Values of mean nearest-neighbour distance, Fermi velocity and lattice parameter c were computed with PBEsol+SOC in VASP 6.6.1 for 7 crystals of space group P-6m2. They are listed below.

| crystal | mean nearest-neighbour distance (Å) | mean Fermi velocity (×10⁵ m/s) | c (Å) |
|---|---|---|---|
| Mo2SbAs | 2.58 | 4.7 | 6.996 |
| TaNbC2 | 2.26 | 3.4 | 5.736 |
| Mo2AsP | 2.46 | 5.7 | 6.522 |
| Mo2BAs | 2.34 | 4.3 | 6.444 |
| NbWC2 | 2.21 | 3.6 | 5.711 |
| Mo2AsN | 2.28 | 4.5 | 6.414 |
| HfNbC2 | 2.29 | 3.1 | 5.755 |

There is a tendency for the Fermi velocity to be higher in crystals whose lattice parameter c is larger. One exception is HfNbC2. Its lattice parameter c is larger than that of NbWC2 (5.755 Å against 5.711 Å), but its Fermi velocity, 3.1 ×10⁵ m/s, is lower than that of NbWC2, 3.6 ×10⁵ m/s. The 3 crystals that contain niobium have a mean Fermi velocity of 3.4 ×10⁵ m/s. For the others, the mean is 4.8 ×10⁵ m/s. The highest Fermi velocity in the table is that of Mo2AsP, 5.7 ×10⁵ m/s, and the lowest is that of HfNbC2, 3.1 ×10⁵ m/s.